The table below lists the volume per atom, band gap and density of 10 crystals that contain oxygen, calculated with r2SCAN+SOC in the unnamed code. The column for mean atomic mass is derived from the chemical formulae rather than from the calculations.

\begin{tabular}{lrrrrr}
\hline
crystal & structure & volume per atom (Å³) & mean atomic mass (u) & band gap (eV) & density (g/cm³) \\
\hline
BaSnO3 & cubic perovskite & 14.1 & 60.8 & 1.568 & 7.16 \\
Ba2TiSnO6 & Fm-3m & 13.4 & 53.7 & 3.407 & 6.66 \\
La2O3 & P-3m1 & 16.4 & 65.2 & 4.213 & 6.59 \\
CdO & wurtzite & 16.2 & 64.2 & 0.153 & 6.56 \\
LaAlO3 & R-3c & 10.9 & 42.8 & 4.386 & 6.51 \\
ZnCd5O6 & P31m & 15.4 & 60.3 & 0.210 & 6.49 \\
ZnCdO2 & Cm & 13.8 & 52.4 & 0.462 & 6.30 \\
Zn2CdO3 & Cmc2\_1 & 13.1 & 48.5 & 0.665 & 6.15 \\
BaTiO3 & P4mm & 13.0 & 46.6 & 2.229 & 5.97 \\
ZnO & wurtzite & 11.8 & 40.7 & 1.218 & 5.72 \\
\hline
\end{tabular}

Among the crystals in the table, La2O3 has the largest volume per atom, at 16.4 Å³, and LaAlO3 has the smallest volume per atom, at 10.9 Å³. Crystals with a larger volume per atom tend to have a higher mean atomic mass as well, although the trend is not without exceptions. An exception is ZnCd5O6. Its volume per atom (15.4 Å³) is larger than that of BaSnO3 (14.1 Å³), yet its mean atomic mass, 60.3 u, is lower than the 60.8 u of BaSnO3.